# Crystals of space group I4/mmm and their Fermi velocity, maximum atomic spin moment and density of states near the Fermi level

We calculated the Fermi velocity, maximum atomic spin moment and density of states near the Fermi level of 9 crystals of space group I4/mmm. The method was r2SCAN. The calculations ran in the unnamed code. The mean atomic mass is not a result of the calculations. It follows from the formula.

```
crystal  mean Fermi velocity (×10⁵ m/s)  max. spin moment of an atom (μB)  mean atomic mass (u)  DOS within 0.2 eV of the Fermi level (states/eV per atom)
MnAu2                              8.71                             4.152                 149.6                                                      0.314
FePt2                              6.16                             3.334                 148.7                                                      0.568
VCd3                               4.08                             2.804                  97.0                                                      0.588
FeNi2                              4.74                             2.973                  57.7                                                      0.631
TiAl2Ni                            3.19                             1.183                  40.1                                                      0.639
VAl2                               3.39                             0.757                  35.0                                                      0.666
FeCo2                              4.43                             2.900                  57.9                                                      0.681
VPd3                               3.39                             1.401                  92.6                                                      0.797
Ni2Pt                              3.49                             0.872                 104.2                                                      1.124
```

MnAu2 has the largest maximum atomic spin moment, with 4.152 μB. VAl2 has the smallest, with 0.757 μB. As a rule, a larger maximum atomic spin moment goes with a higher Fermi velocity in this table. Compare TiAl2Ni with VAl2. TiAl2Ni has a maximum atomic spin moment of 1.183 μB, VAl2 one of 0.757 μB. Still, TiAl2Ni has a lower Fermi velocity, with 3.19 ×10⁵ m/s against 3.39 ×10⁵ m/s.